**Mean nearest-neighbour distance and surface energy of films that contain tantalum**

The following table holds calculated mean nearest-neighbour distance and surface energy for 8 films that contain tantalum. We run all calculations with PET-OMat-S in UPET 0.3.1.

| crystal | crystal structure | film | mean nearest-neighbour distance (Å) | surface energy (J/m²) |
|---|---|---|---|---|
| TaN(11-20) | WC type | 7.4 Å | 2.14 | 2.61 |
| TaVP2(100) | Imm2 | 9.7 Å | 2.40 | 2.54 |
| TaMoN2(11-20) | P6_3/mmc | 7.3 Å | 2.10 | 2.37 |
| TaW2N3(11-20) | P-6m2 | 7.3 Å | 2.13 | 1.91 |
| TiTaSi4(100) | Amm2 | 8.8 Å | 2.50 | 1.83 |
| HfTaSi4(100) | Pmma | 3.6 Å | 2.52 | 1.53 |
| ZrTaN2(10-10) | P-3m1 | 10.4 Å | 2.19 | 1.37 |
| LiTaO3(11-20) | R-3 | 5.3 Å | 1.91 | 0.55 |

Of all crystals in the table, TaN(11-20) has the highest surface energy (2.61 J/m²) and LiTaO3(11-20) the lowest (0.55 J/m²). In this table, surface energy and mean nearest-neighbour distance show no clear relation.